Comparing point defects in crystals that contain manganese by maximum atomic spin moment, defect formation energy and outward shift of the neighbours

For each of 11 point defects in crystals that contain manganese, the table gives the maximum atomic spin moment, defect formation energy and outward shift of the neighbours, computed with PBE using the VASP code.

```
crystal	crystal structure	defect	max. spin moment of an atom (μB)	defect formation energy (eV)	mean outward shift of neighbours (Å)
MnSO4	Cmcm	Mn vacancy, cell of 35 atoms	4.426	2.622	0.3
MnPd	CsCl type	Pd vacancy, cell of 31 atoms	3.932	1.691	-0.1
Mn3Cd2O8	P6_3mc	Cd vacancy (6-fold site), cell of 25 atoms	2.582	3.548	0.1
MnIn2FeO6	P-6m2	O vacancy (next to 3 Mn), cell of 29 atoms	3.920	3.417	0.1
MnAl4Cu	I422	Mn-on-Al antisite, cell of 24 atoms	3.481	0.922	0.0
Mg3MnTe4	P-4m2	Te vacancy (next to 4 Mg), cell of 31 atoms	4.191	3.591	-0.3
Sc2MnSe4	spinel	Mn vacancy, cell of 27 atoms	4.095	1.823	0.0
TiMnO3	R3c	Mn-on-Ti antisite, cell of 40 atoms	4.261	4.179	0.0
MnSnO3	R-3	Mn-on-Sn antisite, cell of 40 atoms	4.446	-0.267	-0.1
MnCo2Ge	Heusler	Co vacancy, cell of 31 atoms	3.151	0.763	-0.1
MnPdAs	P-62m	Mn-on-As antisite (next to 6 Mn and 3 Pd), cell of 27 atoms	3.775	2.003	0.0
```

The Mn-on-Sn antisite in MnSnO3 has the largest maximum atomic spin moment in the table, 4.446 μB, and the Cd vacancy in Mn3Cd2O8 the smallest maximum atomic spin moment, 2.582 μB. Plotting the outward shift of the neighbours against the maximum atomic spin moment for these crystals would give a scatter with no clear trend. Although the Te vacancy in Mg3MnTe4 and the Mn-on-Ti antisite in TiMnO3 barely differ in maximum atomic spin moment (4.191 μB and 4.261 μB), their outward shift of the neighbours is clearly different (−0.3 Å and 0.0 Å).